For 7 films that contain titanium, the electron affinity, surface energy and mean nearest-neighbour distance were calculated with PBEsol. The calculations were performed with Quantum ESPRESSO, and the results are collected in the table.

```
crystal       crystal structure   film  electron affinity (eV)  surface energy (J/m²)  mean nearest-neighbour distance (Å)
MgTiO3(0001)                R-3  4.6 Å                   1.541                    1.2                               1.8989
Ti2N2O(010)              Cmc2_1  9.0 Å                   2.654                    1.4                               1.8101
HfTiO4(100)               I-4m2  3.9 Å                   3.470                    0.7                               1.8909
TiSiO4(100)              Pmn2_1  8.4 Å                   3.983                    1.5                               1.7312
TiO2(001)                  Pbcn  4.9 Å                   4.470                    1.0                               1.7997
TiNbO4(010)                Pnc2  9.3 Å                   4.610                    1.3                               1.8643
TiS2(110)                 I-42d  9.5 Å                   5.287                    0.0                               2.2362
```

The largest mean nearest-neighbour distance in the table is found for TiS2(110), at 2.2362 Å, and the smallest for TiSiO4(100), at 1.7312 Å. The mean nearest-neighbour distances and surface energies in the table are broadly anticorrelated: crystals with a larger mean nearest-neighbour distance mostly show a lower surface energy. This trend is not followed by TiNbO4(010) and TiO2(001). For TiNbO4(010), the mean nearest-neighbour distance is 1.8643 Å and the surface energy is 1.3 J/m², while for TiO2(001) they are 1.7997 Å and 1.0 J/m². Thus the mean nearest-neighbour distance of TiNbO4(010) is larger, but its surface energy is higher.